Crystals of space group P-62m: volume per atom and density

For 18 crystals of space group P-62m, we worked out the volume per atom and density. The method was PBE, and the program was the unnamed code. The table shows the values. The column with the mean atomic mass needs no calculation. The formula is enough to find it.

| crystal | mean atomic mass (u) | volume per atom (Å³) | density (g/cm³) |
|---|---|---|---|
| Si2Sn5 | 92.8 | 39.27 | 3.9 |
| KC | 25.6 | 35.89 | 1.2 |
| AlP5 | 30.3 | 30.88 | 1.6 |
| Li4Cl | 12.6 | 27.44 | 0.8 |
| Cd3S5 | 62.2 | 27.42 | 3.8 |
| GaBi2Sb3S | 126.4 | 27.32 | 7.7 |
| Ge5Sn | 80.3 | 25.60 | 5.2 |
| TiSe3 | 71.2 | 24.10 | 4.9 |
| Sc2As3Se3 | 68.9 | 22.76 | 5.0 |
| CsB3N3 | 29.6 | 22.73 | 2.2 |
| Al2Pt | 83.0 | 15.37 | 9.0 |
| Al3H2 | 16.6 | 14.70 | 1.9 |
| Co2Ru | 73.0 | 11.86 | 10.2 |
| NiCu5 | 62.7 | 11.75 | 8.9 |
| Ta2NbN3 | 82.8 | 11.51 | 11.9 |
| Al2InN3 | 35.1 | 10.91 | 5.3 |
| HfC5 | 39.8 | 9.64 | 6.8 |
| PtB5 | 41.5 | 8.95 | 7.7 |

Crystals with a higher density mostly have a smaller volume per atom. This is a trend, not a strict rule. GaBi2Sb3S and Al3H2 go against this trend. The density of GaBi2Sb3S is higher (7.7 g/cm³ against 1.9 g/cm³). But its volume per atom is larger (27.32 Å³ against 14.70 Å³). For GaBi2Sb3S the mean atomic mass is 126.4 u. For Al3H2 it is only 16.6 u. This difference makes GaBi2Sb3S denser, even though its volume per atom is larger. The same happens with Al2Pt and Al2InN3. Al2Pt has a higher density than Al2InN3, 9.0 g/cm³ compared with 5.3 g/cm³. Its volume per atom is larger, though: 15.37 Å³ compared with 10.91 Å³. Density is mass per volume. Al2Pt has more volume per atom than Al2InN3, but its mean atomic mass is higher (83.0 u against 35.1 u). This is why Al2Pt is the denser one. Of all the crystals, Si2Sn5 has the largest volume per atom (39.27 Å³). PtB5 has the smallest volume per atom (8.95 Å³).